Calculated electron affinity and minimum direct gap for films that contain selenium

Calculated electron affinity and minimum direct gap of 6 films that contain selenium are collected in the table. All values were obtained with SCAN in GPAW 26.7.0. Structural relaxation had been carried out with PBEsol before the present calculations.

```
crystal        crystal structure                    film  electron affinity (eV)  minimum direct gap (eV)
SnSe(110)              rock salt                   8.4 Å                   3.840                     0.90
GaCuSe2(110)               I-42d                  11.9 Å                   4.127                     1.17
Cd2SeS(11-20)               P3m1                   8.4 Å                   4.144                     2.10
GaAgSe2(110)               I-42d                   8.4 Å                   4.146                     1.76
Zr3Se2O4(001)                  –  8 Å, Se at the surface                   5.065                     1.29
Ti3Se2O4(001)                  –  7 Å, Se at the surface                   5.570                     0.84
```

Across these crystals, the electron affinity does not follow the minimum direct gap in any clear way. The minimum direct gap spans from 0.84 eV for Ti3Se2O4(001) to 2.10 eV for Cd2SeS(11-20).